This table gives calculated values of the minimum direct gap, effective electron mass and mean nearest-neighbour distance for 11 crystals that contain tantalum. All values come from PBE calculations run in the unnamed plane-wave code.

| crystal | structure | minimum direct gap (eV) | electron mass (mₑ) | mean nearest-neighbour distance (Å) |
|---|---|---|---|---|
| LaYTa2S8 | Cm | 0.644 | 0.4 | 2.4553 |
| LaLuTa2S8 | Cm | 0.758 | 0.5 | 2.4453 |
| ScTaPb2O6 | Fm-3m | 2.604 | 0.3 | 2.1882 |
| Ba2TaBiO6 | Pmm2 | 2.357 | 1.1 | 2.1369 |
| K2TaAsO6 | Fm-3m | 1.732 | 0.4 | 2.0683 |
| TaAlGe2O6 | P4/mmm | 1.332 | 0.3 | 2.0307 |
| Li2TaSbO6 | R-3 | 3.321 | 0.6 | 1.9801 |
| Lu2TaNbO8 | P2 | 3.788 | 3.4 | 1.9759 |
| LiTaO3 | R3c | 3.818 | 1.1 | 1.9515 |
| Y2TaAsO8 | Cm | 3.188 | 1.5 | 1.9496 |
| Ta2NbPO10 | Amm2 | 3.344 | 2.0 | 1.7640 |

Of all crystals in the table, LiTaO3 has the largest minimum direct gap (3.818 eV), and LaYTa2S8 has the smallest minimum direct gap (0.644 eV). If you compare the mean nearest-neighbour distance and the minimum direct gap column, you will see that a larger mean nearest-neighbour distance mostly goes with a smaller minimum direct gap. One exception is ScTaPb2O6, whose mean nearest-neighbour distance of 2.1882 Å is larger than the 2.0307 Å of TaAlGe2O6, whilst its minimum direct gap, 2.604 eV, is larger than 1.332 eV.

The calculations say nothing about whether each of these crystals can be made. Some of them have so far existed only on paper.